For 14 crystals of three elements I computed maximum zone-centre phonon frequency without LO shift, mean nearest-neighbour distance and formation energy at the HSE06 level in the unnamed code. The table gives the values. The mean atomic mass is given by the formula and was not part of the calculations.

| crystal | structure | max. phonon at Γ, no LO shift (cm⁻¹) | mean nearest-neighbour distance (Å) | mean atomic mass (u) | formation energy (eV/atom) |
|---|---|---|---|---|---|
| TaMoN | P4/nmm | 618 | 2.146 | 96.97 | -0.860 |
| Y3ZnN | Pm-3m | 365 | 2.584 | 69.22 | -0.899 |
| V2GaC | R-3m | 727 | 2.172 | 45.90 | -0.559 |
| AlWN2 | P3m1 | 802 | 1.888 | 59.71 | -0.570 |
| HfCuN2 | P3m1 | 649 | 2.024 | 67.51 | -0.503 |
| AgGaS2 | I-42d | 361 | 2.361 | 60.43 | -0.644 |
| CsNbO3 | P4mm | 887 | 2.109 | 54.76 | -2.519 |
| CoPd3Si8 | Pm-3m | 403 | 2.362 | 50.24 | -0.271 |
| InCuSn | half-Heusler | 142 | 2.768 | 99.03 | -0.023 |
| Co2Sn3Pb | Fmm2 | 215 | 2.702 | 113.53 | 0.280 |
| Cd2SiO4 | I4/mmm | 788 | 1.923 | 45.27 | -1.643 |
| ScTiN2 | R-3m | 647 | 2.146 | 30.21 | -1.968 |
| InAuPd2 | P4/mmm | 179 | 2.836 | 131.16 | -0.587 |
| WMoO6 | P4/n | 1090 | 1.789 | 46.97 | -1.979 |

Crystals with a higher maximum zone-centre phonon frequency without LO shift mostly have a smaller mean nearest-neighbour distance. An exception is CsNbO3: its maximum zone-centre phonon frequency without LO shift (887 cm⁻¹) is higher than that of Cd2SiO4 (788 cm⁻¹), yet its mean nearest-neighbour distance (2.109 Å) is larger than that of Cd2SiO4 (1.923 Å).